Computed density and volume per atom for a set of crystals of space group C2/c

The following table reports calculated density and volume per atom for 11 crystals of space group C2/c. The calculations were made with PET-OMAD-S, and UPET was used throughout. It should be understood that the mean atomic mass follows from the formula and is not a calculated result.

```
crystal	density (g/cm³)	mean atomic mass (u)	volume per atom (Å³)
Ga2O3	4.8	37	13.00
Y2GeO5	4.9	41	13.92
Ca2VN3	3.5	29	13.68
Al2Ge2O7	4.1	28	11.56
ZnSi2SnO6	4.2	34	13.36
La2SO6	5.2	45	14.42
NiAs2	6.8	70	17.08
NbAlO4	5.4	31	9.43
VAg3O4	6.5	55	13.95
LiZn2O3	5.6	31	9.11
MgZn2	5.4	52	16.02
```

- In general, a higher mean atomic mass is accompanied by a larger volume per atom, though the relation is not strict.
- The tendency does not hold for Ga2O3 and Ca2VN3. With a mean atomic mass of 37 u, Ga2O3 lies above Ca2VN3 at 29 u, yet the volume per atom of Ga2O3 is smaller, with 13.00 Å³ against 13.68 Å³.
- At the upper end of the range in volume per atom stands NiAs2, with 17.08 Å³. At the lower end stands LiZn2O3, with 9.11 Å³.